## Calculated density and volume per atom of crystals of the WC type

For 8 crystals of the WC type, the density and volume per atom were calculated with r2SCAN using VASP 6.6.1, and the results are collected in the table below. Unlike the other columns, the mean atomic mass requires no calculation, as it is fixed by the formula.

| crystal | density (g/cm³) | volume per atom (Å³) | mean atomic mass (u) |
|---|---|---|---|
| TiAu | 11.70 | 17.37 | 122.42 |
| NiTc | 10.36 | 12.48 | 77.85 |
| HgSb | 9.41 | 28.43 | 161.18 |
| BiP | 7.99 | 24.93 | 119.98 |
| MnZn | 6.87 | 14.54 | 60.16 |
| LaC | 6.37 | 19.68 | 75.46 |
| TiO | 5.50 | 9.65 | 31.93 |
| TiAl | 3.76 | 16.52 | 37.42 |

Of the crystals listed, HgSb has the largest volume per atom (28.43 Å³) and TiO the smallest (9.65 Å³). On the whole, the volume per atom tends to rise with the mean atomic mass.

For NiTc and TiAl the pattern is reversed: NiTc has the higher mean atomic mass (77.85 u vs 37.42 u) but the smaller volume per atom (12.48 Å³ vs 16.52 Å³). The mean volume per atom is 14.51 Å³ among the 3 crystals that contain titanium and 20.01 Å³ among the rest.